## Crystals that contain copper compared by mean nearest-neighbour distance, bulk modulus, density and Young's modulus

We calculated the mean nearest-neighbour distance, bulk modulus, density and Young's modulus of 21 crystals that contain copper with MACE-MPA-0 in MACE 0.3.16, and the results are listed below.

| crystal | mean nearest-neighbour distance (Å) | bulk modulus (GPa) | density (g/cm³) | Young's modulus (GPa) |
|---|---|---|---|---|
| BeCu3O4 (Cm) | 1.80 | 139.69 | 5.38 | 97 |
| LiCuO (Cmme) | 1.85 | 71.04 | 3.68 | 41 |
| ScGaCu2O4 (P-6m2) | 1.91 | 131.08 | 5.12 | 123 |
| LiCuBi2O6 (R32) | 1.95 | 80.39 | 7.28 | 88 |
| BaCuO2 (Pmma) | 2.15 | 83.38 | 5.92 | 84 |
| ScInCu2S4 (P222_1) | 2.38 | 63.79 | 3.98 | 46 |
| Sc3CuTe2S3 (P-62m) | 2.42 | 38.80 | 3.06 | 13 |
| CoCu (P4/mmm) | 2.48 | 162.66 | 8.88 | 183 |
| Co2Cu3 (Immm) | 2.48 | 146.34 | 8.87 | 167 |
| Al2CoCu3 (P4mm) | 2.49 | 138.21 | 6.85 | 130 |
| Ni2Cu3 (C2/m) | 2.50 | 152.08 | 8.88 | 163 |
| CoNiCu2 (R-3m) | 2.50 | 164.86 | 8.94 | 194 |
| Al4CoCu2Ir (Cmm2) | 2.52 | 172.24 | 7.76 | 230 |
| Al2NiCuRu2 (P4mm) | 2.54 | 184.52 | 8.11 | 230 |
| V7Cu (I4/mmm) | 2.55 | 157.66 | 6.66 | 126 |
| NiCu2Ag (R3m) | 2.56 | 124.92 | 9.12 | 120 |
| Cu2AgPt (P4mm) | 2.61 | 134.65 | 12.38 | 120 |
| InNiCu2 (F-43m) | 2.62 | 125.71 | 8.99 | 71 |
| Al4CuAg (I422) | 2.64 | 92.56 | 4.70 | 70 |
| TaAl2Cu (I-4m2) | 2.67 | 152.81 | 8.10 | 125 |
| Al4Cu (R-3m) | 2.70 | 85.94 | 3.69 | 75 |

Of all the crystals in the table, Al2NiCuRu2 has the highest bulk modulus at 184.52 GPa, while Sc3CuTe2S3 has the lowest bulk modulus at 38.80 GPa. A higher bulk modulus mostly goes with a higher Young's modulus here, although the trend is not strict. Not all crystals follow this pattern. The bulk modulus is higher for BeCu3O4 (139.69 GPa) than for ScGaCu2O4 (131.08 GPa), whereas the Young's modulus of BeCu3O4 (97 GPa) is lower than that of ScGaCu2O4 (123 GPa). On average, the bulk modulus is 77.89 GPa for the 3 crystals that contain scandium and 131.65 GPa for the rest.